**Computed mean nearest-neighbour distance and surface energy, films that contain indium**

The table lists the mean nearest-neighbour distance and surface energy of 9 films that contain indium, calculated with MACE-MPA-0 in MACE 0.3.16.

| crystal | crystal structure | film | mean nearest-neighbour distance (Å) | surface energy (J/m²) |
|---|---|---|---|---|
| In5Bi2P3(100) | I-4m2 | 4.4 Å | 2.5941 | 0.33 |
| NaInSe2(11-20) | R-3m | 5.9 Å | 2.7150 | 0.41 |
| In3As2N(100) | Imm2 | 8.1 Å | 2.3112 | 0.42 |
| Al5In2(11-20) | R-3m | 6.2 Å | 2.7708 | 0.49 |
| InP(110) | zinc blende | 16.9 Å | 2.5589 | 0.56 |
| In2CS(11-20) | P3m1 | 5.7 Å | 2.2540 | 0.60 |
| Al2GaInP4(010) | Cm | 9.8 Å | 2.3725 | 0.72 |
| InN(001) | rock salt | 7.1 Å | 2.3396 | 0.77 |
| Sc2AlInN4(010) | Cm | 4.7 Å | 2.0084 | 1.94 |

The surface energy ranges from 0.33 J/m² for In5Bi2P3(100) to 1.94 J/m² for Sc2AlInN4(010). Crystals with a larger mean nearest-neighbour distance mostly have a lower surface energy. An exception: Al5In2(11-20) has a larger mean nearest-neighbour distance than In5Bi2P3(100) (2.7708 Å against 2.5941 Å), and still its surface energy of 0.49 J/m² is higher than that of In5Bi2P3(100), 0.33 J/m². Those that contain aluminium, 3 in all, average 1.05 J/m² in surface energy. The remaining crystals average 0.52 J/m².